Calculated density of states near the Fermi level, maximum atomic spin moment and work function of films with (111) faces that contain cobalt

Each row of the table corresponds to one of 10 films with (111) faces that contain cobalt and gives its density of states near the Fermi level, maximum atomic spin moment and work function. The values were calculated with PBEsol using GPAW 26.7.0.

<table>
<tr><th>crystal</th><th>crystal structure</th><th>film</th><th>DOS within 0.2 eV of the Fermi level (states/eV per atom)</th><th>max. spin moment of an atom (μB)</th><th>work function (eV)</th></tr>
<tr><td>Co3Pt(111)</td><td>Cu3Au type</td><td>6.2 Å</td><td>1.266</td><td>1.849</td><td>5.289</td></tr>
<tr><td>CoCu3(111)</td><td>Cu3Au type</td><td>4.1 Å</td><td>1.223</td><td>1.564</td><td>4.938</td></tr>
<tr><td>Co2Pd3(111)</td><td>–</td><td>11 Å, Co at the surface</td><td>1.223</td><td>2.043</td><td>4.877</td></tr>
<tr><td>Co3Mo(111)</td><td>Cu3Au type</td><td>8.2 Å</td><td>1.220</td><td>0.544</td><td>5.235</td></tr>
<tr><td>Co2Ru3(111)</td><td>–</td><td>11 Å, Co at the surface</td><td>1.178</td><td>1.688</td><td>4.888</td></tr>
<tr><td>TiCo3(111)</td><td>Cu3Au type</td><td>8.2 Å</td><td>1.094</td><td>1.265</td><td>4.932</td></tr>
<tr><td>FeCo3(111)</td><td>Cu3Au type</td><td>8.0 Å</td><td>1.018</td><td>2.698</td><td>5.212</td></tr>
<tr><td>Fe2Co3Ni3(111)</td><td>–</td><td>8 Å, Co at the surface</td><td>0.973</td><td>2.731</td><td>5.211</td></tr>
<tr><td>CoPt(111)</td><td>–</td><td>8 Å, Pt at the surface</td><td>0.919</td><td>1.784</td><td>5.435</td></tr>
<tr><td>Co(111)</td><td>fcc</td><td>4.0 Å</td><td>0.756</td><td>1.710</td><td>5.174</td></tr>
</table>

In this table, the maximum atomic spin moment and the density of states near the Fermi level show no clear relation to each other. Of all entries, Fe2Co3Ni3(111) has the largest maximum atomic spin moment, at 2.731 μB, while Co3Mo(111) has the smallest maximum atomic spin moment, at 0.544 μB. The maximum atomic spin moment hardly separates Co2Ru3(111) (1.688 μB) from Co(111) (1.710 μB), while the density of states near the Fermi level does: 1.178 states/eV per atom against 0.756 states/eV per atom.